### Calculated distance to the site's neighbours and change in volume per atom for point defects in crystals that contain silicon

The distance to the site's neighbours and change in volume per atom below were calculated for 12 point defects in crystals that contain silicon with PET-MAD-S 1.6, using UPET 0.3.1.

```
crystal	crystal structure	defect	mean distance to neighbours (Å)	change in volume (%)
Si5SnC6	P3m1	5% Ga	2.017	0.9
Si2C	C2/m	4.17% As	2.057	0.8
Si3C	P-4m2	Co-doped, cell of 32 atoms	2.255	-5.4
WSi4C5	R3m	20% P	2.340	7.9
Si3Ge	C2/m	12.5% P	2.361	-0.9
NiIrSi2	Pmn2_1	12.5% Cu	2.540	-0.7
CaSiGe	R3m	25% Sb	2.653	3.1
HfTi3Si4	Pm	16.7% Nb	2.655	0.2
HfTiSi2	Pmn2_1	As-doped, cell of 32 atoms	2.676	0.4
Pd2Si	P-62m	11.1% Bi	2.683	4.7
Ti5Si3	P6_3/mcm	8.33% Ge	2.742	0.3
Ti2SiGe	Cmmm	25% Nb	2.832	1.9
```

No clear trend connects distance to the site's neighbours with change in volume per atom in this table. Crystals that contain carbon (4 in the table) average 2.167 Å in distance to the site's neighbours, the rest 2.643 Å.

Of all entries, Ti2SiGe with 25% Nb has the largest distance to the site's neighbours (2.832 Å) and Si5SnC6 with 5% Ga the smallest distance to the site's neighbours (2.017 Å). Compare WSi4C5 with 20% P and Si3Ge with 12.5% P: nearly equal distance to the site's neighbours (2.340 Å, 2.361 Å), clearly different change in volume per atom (7.9 %, -0.9 %).